For 12 zinc-doped crystals, we calculated the maximum atomic spin moment and substitution energy with PBEsol, running VASP. Here is what came out.

| crystal | crystal structure | defect | max. spin moment of an atom (μB) | substitution energy (eV) |
|---|---|---|---|---|
| Fe9Co7 | Pm-3m | Zn-doped, cell of 32 atoms | 2.663 | 0.40 |
| FeCoB | Fmmm | Zn-doped, cell of 36 atoms | 1.857 | 1.02 |
| Mn4Al11 | P-1 | Zn-doped, cell of 30 atoms | 1.339 | 0.56 |
| TaCo4Ir | F-43m | Zn-doped, cell of 24 atoms | 1.250 | 0.02 |
| MnGa4 | Im-3m | Zn-doped, cell of 30 atoms | 1.002 | 0.14 |
| CoSi | CsCl type | Zn-doped, cell of 32 atoms | 0.432 | 2.77 |
| NaLaO2 | R-3m | Zn-doped, cell of 28 atoms | 0.230 | 2.71 |
| InF3 | R-3c | Zn-doped, cell of 32 atoms | 0.216 | 3.88 |
| Li7TaO6 | R3 | Zn-doped, cell of 28 atoms | 0.197 | 3.85 |
| Al3GaO6 | Cm | Zn-doped, cell of 30 atoms | 0.124 | 6.10 |
| AlN | zinc blende | Zn-doped, cell of 54 atoms | 0.112 | 4.50 |
| V3Al | Pm-3n | Zn-doped, cell of 32 atoms | 0.001 | 0.61 |

- At the top end of the substitution energy column is Zn-doped Al3GaO6 (6.10 eV), and at the bottom end is Zn-doped TaCo4Ir (0.02 eV).
- As a rough rule here, the larger the maximum atomic spin moment, the lower the substitution energy.
- A case that breaks the pattern is Zn-doped InF3 next to Zn-doped V3Al. Its maximum atomic spin moment is larger, 0.216 μB compared with 0.001 μB, and still its substitution energy is higher, 3.88 eV compared with 0.61 eV.

For these defects, which are neutral, the energies assume atoms are exchanged with the pure elements.